## Exercise: lattice parameter a, bulk modulus and formation energy of crystals of space group Im-3m

Each row of the table is one of 11 crystals of space group Im-3m. The columns give lattice parameter a, bulk modulus and formation energy, calculated with PBE and the program SIESTA 5.4.2.

| crystal | a (Å) | bulk modulus (GPa) | formation energy (eV/atom) |
|---|---|---|---|
| Li3Mg5 | 6.9381 | 27 | -0.06 |
| SrCa4La3 | 8.6372 | 24 | 0.07 |
| Cs4I3Br | 9.0192 | 16 | -2.00 |
| Al4RhIr3 | 6.0330 | 222 | -0.97 |
| LiMg7 | 7.0774 | 32 | 0.00 |
| Mg3ScAg4 | 6.7531 | 69 | -0.23 |
| MgSc3Ag4 | 6.8313 | 80 | -0.27 |
| Sr3Ca4La | 8.8637 | 19 | 0.03 |
| Cs4ICl3 | 8.5298 | 18 | -2.15 |
| Cs4IBr3 | 8.7544 | 17 | -2.09 |
| Al4RhRu3 | 6.0120 | 200 | -0.75 |

The bulk modulus ranges from 16 GPa for Cs4I3Br to 222 GPa for Al4RhIr3. So Al4RhIr3 has the highest value, and Cs4I3Br has the lowest. Next we compare the bulk modulus with the lattice parameter a. Crystals with a higher bulk modulus mostly have a smaller lattice parameter a. An exception to the trend: SrCa4La3 has a higher bulk modulus than Cs4ICl3 (24 GPa against 18 GPa), but a larger lattice parameter a (8.6372 Å against 8.5298 Å). Consider only the 3 crystals that contain iodine. Their mean bulk modulus comes to 17 GPa. The remaining crystals give a mean of 84 GPa.